**Calculated band gap and effective hole mass for crystals that contain phosphorus**

The table lists 6 crystals that contain phosphorus with their band gap and effective hole mass. All values were calculated with PBEsol in Elk. The calculations used structures already relaxed with a different method, r2SCAN.

\begin{tabular}{lrrr}
\hline
crystal & structure & band gap (eV) & hole mass (mₑ) \\
\hline
CaMg2AsP & P3m1 & 1.27 & 0.306 \\
SrMg2AsP & P3m1 & 1.27 & 0.306 \\
GaBP2 & P-4m2 & 0.34 & 0.239 \\
AlInP2 & P3m1 & 1.37 & 0.292 \\
ScPdP & half-Heusler & 0.60 & 0.232 \\
TaRuP & half-Heusler & 0.51 & 0.632 \\
\hline
\end{tabular}

The effective hole mass ranges from 0.232 mₑ for ScPdP to 0.632 mₑ for TaRuP. Knowing the band gap of a crystal here does not help to guess its effective hole mass. Measured band gaps are usually larger than those calculated with PBEsol.